### Mean nearest-neighbour distance and density for a set of crystals that contain selenium

Using the chgnet package with CHGNet 0.3.0+D3(BJ), we calculated the mean nearest-neighbour distance and density of 20 crystals that contain selenium. The results are tabulated here. The formula alone determines the mean atomic mass listed in the table.

```
crystal,structure,mean nearest-neighbour distance (Å),mean atomic mass (u),density (g/cm³)
Bi2Se3,Pnma,2.95,130.97,8.3
BiSbSe3,Cm,2.80,113.53,7.3
SnSe2,CdI2 type,2.73,92.22,6.2
Cd3Hg2Se5,I-4m2,2.66,113.33,6.5
HfSe2,P4_2/nmc,2.65,112.14,8.2
In4Se3S,R3m,2.64,91.03,5.3
WTeSe,P6_3mc,2.61,130.14,9.7
Ga2In6Se5S3,P3m1,2.57,82.46,5.2
GaIn3Se4,Cm,2.57,91.26,5.5
In4SeS5,C2,2.55,69.86,5.1
MoSe2,R3m,2.53,84.63,7.1
W2Mo2Se7S,Cm,2.50,95.37,8.1
Mo4Se7S,Pm,2.50,80.72,6.9
WSeS,P-3m1,2.46,98.29,8.7
MoSeS,P6_3mc,2.45,68.99,6.2
MoSeS,P-3m1,2.45,68.99,6.2
Ga2Se3,P6_122,2.41,75.27,5.2
Al2Se3,C2/m,2.41,58.18,4.4
BeSe,zinc blende,2.21,43.99,4.4
Cd2SeSO8,Amm2,1.69,38.65,4.7
```

The data show a tendency for mean atomic mass to be higher where mean nearest-neighbour distance is larger. An exception is Ga2In6Se5S3, whose mean nearest-neighbour distance of 2.57 Å exceeds that of WSeS (2.46 Å), yet whose mean atomic mass (82.46 u) is lower than that of WSeS (98.29 u). Whether each of these crystals can be synthesised is not settled by such calculations. Some of them exist only on paper.